### Maximum zone-centre phonon frequency without LO shift and formation energy for a set of crystals of three elements

Below are calculated maximum zone-centre phonon frequency without LO shift and formation energy for 10 crystals of three elements. The calculations used SevenNet-0 and ran in SevenNet 0.13.0. No calculation went into the mean atomic mass. The formula determines it.

```
crystal,"max. phonon at Γ, no LO shift (cm⁻¹)",mean atomic mass (u),formation energy (eV/atom)
Cu2AgSn (Amm2),192,88.42,0.038
Mn2PdPt (Pmmm),216,102.84,-0.278
NiCuSn2 (Pnnm),229,89.91,-0.151
Pd3RuSi8 (Pm-3m),288,53.75,-0.340
Ag3HBr2 (P-3m1),369,80.74,-0.063
Ni3IrSi4 (Pm),396,60.08,-0.576
Y4P3F3 (P2/m),472,50.55,-2.382
Zn3CdO4 (Cm),509,46.57,-1.335
Nb6C5S (P-31m),630,54.13,-0.468
YAl7N8 (Cmmm),876,24.36,-1.173
```

At the top for formation energy stands Cu2AgSn, with 0.038 eV/atom. At the bottom stands Y4P3F3, with -2.382 eV/atom. In most cases, the crystal with the higher mean atomic mass also has the higher formation energy. Mn2PdPt and Cu2AgSn go against the trend. The mean atomic mass is 102.84 u for Mn2PdPt and 88.42 u for Cu2AgSn. But the formation energy is -0.278 eV/atom for Mn2PdPt and 0.038 eV/atom for Cu2AgSn, so it is lower for Mn2PdPt. The same happens with Ni3IrSi4 and Pd3RuSi8. Of the two, Ni3IrSi4 has the higher mean atomic mass (60.08 u against 53.75 u). Its formation energy, though, is lower: -0.576 eV/atom against -0.340 eV/atom.